Results for crystals that contain aluminium, band gaps

Calculated band gaps are given for 12 crystals that contain aluminium. The calculations were done with mBJ in VASP 6.6.1. A separate method, PBE, was used earlier to relax the structures. No calculation gives the mean atomic mass. It is read from the formula.

| crystal | mean atomic mass (u) | band gap (eV) |
|---|---|---|
| LuTa2AlO8 (P2) | 58 | 4.91 |
| Al2InSbAs2 (Imm2) | 73 | 0.98 |
| Al2Au2TeSe3 (C2) | 102 | 1.50 |
| Al4SbAsP2 (Cm) | 46 | 1.51 |
| Al2GaSb3 (Imm2) | 81 | 1.39 |
| AlGaIn3Sb5 (Cm) | 105 | 0.39 |
| AlGa3O6 (R3) | 33 | 4.98 |
| AlInCdO4 (R3m) | 45 | 2.58 |
| AlGa2P3 (P3m1) | 43 | 2.45 |
| Sc2AlInN4 (P2/m) | 36 | 2.26 |
| GaAlAs2 (F-43m) | 62 | 1.53 |
| Al2GaSb3 (Cc) | 81 | 1.40 |

At the top of the range in band gap stands AlGa3O6, with 4.98 eV. At the bottom stands AlGaIn3Sb5, with 0.39 eV. In most cases, a larger band gap goes with a lower mean atomic mass. Exceptions may occur.

LuTa2AlO8 is an exception. Its band gap is larger than that of Sc2AlInN4 (4.91 eV against 2.26 eV). Yet its mean atomic mass, 58 u, is higher than that of Sc2AlInN4, 36 u. Of these crystals, 3 contain oxygen. Their mean band gap is 4.16 eV. For the others, it is 1.49 eV. A close pair in band gap is formed by Al2Au2TeSe3 and Al4SbAsP2, with 1.50 eV and 1.51 eV. In mean atomic mass they are clearly apart: 102 u and 46 u.